Calculated refractive index and effective hole mass for crystals of two elements

Quantum ESPRESSO calculations at the LDA level provide the refractive index and effective hole mass listed here for 9 crystals of two elements. Structures used here come from an earlier relaxation with PBEsol. Unlike the other columns, the mean atomic mass comes directly from the formula.

```
crystal            mean atomic mass (u)  long-wavelength refractive index  hole mass (mₑ)
SiO2 (rutile)                      20.0                               1.9           1.229
BeS (zinc blende)                  20.5                               2.3           0.452
GeO2 (rutile)                      34.9                               2.1           1.276
BP (zinc blende)                   20.9                               3.0           0.281
GeC5 (P3m1)                        22.1                               2.7           0.473
RbH (rock salt)                    43.2                               1.7           0.761
CO2 (P4_12_12)                     14.7                               1.8           1.402
GaN (wurtzite)                     41.9                               2.4           0.419
LiCl (rock salt)                   21.2                               1.8           1.260
```

As a rule, a higher refractive index goes with a smaller effective hole mass in this table, though not in every case. Compared with RbH, GeO2 has the higher refractive index (2.1 against 1.7), yet its effective hole mass, at 1.276 mₑ against 0.761 mₑ, is larger. Effective hole mass averages 1.302 mₑ among the 3 crystals that contain oxygen and 0.608 mₑ among the others.